# Table of volume per atom, density and formation energy for crystals that contain tungsten

Listed below are 13 crystals that contain tungsten with their volume per atom, density and formation energy. The values were calculated in VASP 6.6.1 at the PBEsol level.

| crystal | structure | volume per atom (Å³) | density (g/cm³) | formation energy (eV/atom) |
|---|---|---|---|---|
| W2Si | P-31m | 17.48 | 12.53 | 0.559 |
| CoW7 | Cmmm | 15.17 | 18.41 | 0.122 |
| W3Mo | P4_2/mmc | 15.89 | 16.91 | 0.091 |
| PdWGe | P-62m | 14.90 | 13.48 | 0.054 |
| ZrTiW12 | Cmmm | 16.01 | 17.38 | 0.011 |
| PdWSi | P-62m | 14.12 | 12.48 | -0.244 |
| Ta2PtW | Ama2 | 16.45 | 18.69 | -0.287 |
| ReWP2 | Pmm2 | 14.12 | 12.70 | -0.323 |
| ZrAlWC | P-3m1 | 14.79 | 8.82 | -0.392 |
| Ta2NbWC4 | R3m | 10.79 | 13.21 | -0.453 |
| Ta4WC5 | R-3m | 10.82 | 14.85 | -0.497 |
| Hf3Ti2WN6 | C2/m | 10.48 | 11.87 | -1.642 |
| Zr5WN6 | C2/m | 11.46 | 8.75 | -1.648 |

The formation energy ranged from -1.648 eV/atom for Zr5WN6 to 0.559 eV/atom for W2Si. Where the volume per atom was larger, the formation energy was usually higher too. The tendency did not hold for Ta2PtW and CoW7. Ta2PtW had a volume per atom of 16.45 Å³ and a formation energy of -0.287 eV/atom, while CoW7 had 15.17 Å³ and 0.122 eV/atom, so the larger volume per atom came with the lower formation energy.